**Maximum gap near the Fermi level, distance to the site's neighbours and change in volume per atom for a set of point defects in crystals that contain indium**

The table below lists the maximum gap near the Fermi level, distance to the site's neighbours and change in volume per atom of 7 point defects in crystals that contain indium, which we calculate with r2SCAN in GPAW 26.7.0.

```
crystal     crystal structure                      defect  max. gap near the Fermi level (eV)  mean distance to neighbours (Å)  change in volume (%)
InAs              zinc blende  Te-doped, cell of 32 atoms                                0.37                            2.813                 2.476
InAlN2                 Pna2_1                     12.5% O                                1.58                            1.862                 1.513
In2HgTe4                  I-4                      25% Zr                                0.94                            2.775                 1.499
AlIn3As2P2               Pmm2  Si-doped, cell of 32 atoms                                0.95                            2.550                 0.462
YScInN3                  C2/m                      25% Ge                                1.32                            2.285                -0.598
Ga3InAs4                P-43m                      25% Si                                0.54                            2.464                -0.660
InCl                     Cmcm  Te-doped, cell of 24 atoms                                0.77                            3.056                -1.886
```

The table shows a general tendency for the distance to the site's neighbours to decrease as the maximum gap near the Fermi level increases, although not in every case. In2HgTe4 with 25% Zr and Ga3InAs4 with 25% Si go against this tendency: In2HgTe4 with 25% Zr has the larger maximum gap near the Fermi level (0.94 eV against 0.54 eV), yet its distance to the site's neighbours is larger (2.775 Å against 2.464 Å). Of the crystals in the table, 3 contain arsenic. Their mean maximum gap near the Fermi level is 0.62 eV, that of the others 1.15 eV.